Elastic constant C13, shear modulus and elastic constant C12 of crystals of space group P3m1

Listed here are 8 crystals of space group P3m1 together with their elastic constant C13, shear modulus and elastic constant C12, which were obtained from MACE-MPA-0 calculations in MACE.

| crystal | C13 (GPa) | shear modulus (GPa) | C12 (GPa) |
|---|---|---|---|
| TaW2Mo3C6 | 270 | 164.20 | 257.4 |
| MgCo2O3 | 100 | 48.46 | 123.1 |
| In3CoCu | 52 | 37.95 | 68.3 |
| Si2Ge2SnC | 49 | 34.36 | 64.1 |
| CaZn2AsP | 33 | 31.55 | 39.2 |
| In6AsP5 | 41 | 26.97 | 48.1 |
| CaZnCd2O4 | 75 | 20.28 | 80.2 |
| MgCd3Se4 | 27 | 14.06 | 34.1 |

There is a general tendency for the shear modulus to be higher where the elastic constant C13 is higher. Compared with Si2Ge2SnC, CaZnCd2O4 has a higher elastic constant C13 (75 GPa vs. 49 GPa) and still a lower shear modulus (20.28 GPa vs. 34.36 GPa), contrary to the trend.